For 9 crystals of space group Cmmm that contain fluorine, we calculated the minimum optical phonon frequency and lattice parameter a with PET-MAD-S 1.6, using UPET, and the results are collected in the table below.

```
crystal,min. optical phonon at Γ (cm⁻¹),a (Å)
Mo2P3F3,-165,8.614
Sr3PbF8,63,8.236
InAsF4,-318,8.145
AgBiF4,-63,7.466
AgSbF4,-236,7.403
AgAsF4,-318,7.380
RbNa3F4,58,7.007
CuAsF4,-299,6.733
YSc2F9,-26,5.838
```

No clear connection between the minimum optical phonon frequency and the lattice parameter a emerges from these values. The series AgAsF4 -318 cm⁻¹, AgSbF4 -236 cm⁻¹, AgBiF4 -63 cm⁻¹ differs only in one element, which descends its group, and the minimum optical phonon frequency rises with each step.

In the phonon table, negative frequencies stand for imaginary modes, which indicate that the structure is not stable in this form.